### Calculated mean nearest-neighbour distance and band gap of films with (010) faces that contain gallium

The table below lists the mean nearest-neighbour distance and band gap of 13 films with (010) faces that contain gallium, all calculated with PBEsol in GPAW 26.7.0.

| crystal | crystal structure | film | mean nearest-neighbour distance (Å) | band gap (eV) |
|---|---|---|---|---|
| Ga3Bi2As(010) | Imm2 | 13.0 Å | 2.559 | 0.0 |
| GaIn2Sb3(010) | Imm2 | 20.3 Å | 2.709 | 0.2 |
| Ga4SbAs3(010) | Cm | 10.2 Å | 2.469 | 1.0 |
| AlGa(010) | Cm | 7.4 Å | 2.785 | 0.0 |
| Ga(010) | Cmce | 15.3 Å | 2.574 | 0.0 |
| Ga5InAs6(010) | Cm | 6.1 Å | 2.472 | 0.2 |
| Al2Ga3Sb4As(010) | Cm | 4.3 Å | 2.539 | 1.3 |
| Ga3InAs4(010) | Cm | 8.2 Å | 2.463 | 1.3 |
| GaAlAs2(010) | Pmc2_1 | 13.8 Å | 2.438 | 1.2 |
| AlGaInAs3(010) | Imm2 | 8.2 Å | 2.481 | 0.9 |
| AlGa2Sb3(010) | Imm2 | 6.5 Å | 2.649 | 0.0 |
| AlGa3SbAs3(010) | Cm | 4.1 Å | 2.439 | 1.5 |
| Ga3SbAs2(010) | Imm2 | 6.2 Å | 2.497 | 0.0 |

On the whole, the band gap is smaller where the mean nearest-neighbour distance is larger. An exception is found in GaIn2Sb3(010) and Ga3SbAs2(010), where the crystal with the larger mean nearest-neighbour distance, GaIn2Sb3(010) (2.709 Å against 2.497 Å), has the larger band gap, 0.2 eV against 0.0 eV. Ga5InAs6(010) and AlGaInAs3(010) have nearly the same mean nearest-neighbour distance (2.472 Å and 2.481 Å), but clearly different values of band gap, 0.2 eV and 0.9 eV. The largest mean nearest-neighbour distance in the table belongs to AlGa(010) (2.785 Å), the smallest to GaAlAs2(010) (2.438 Å).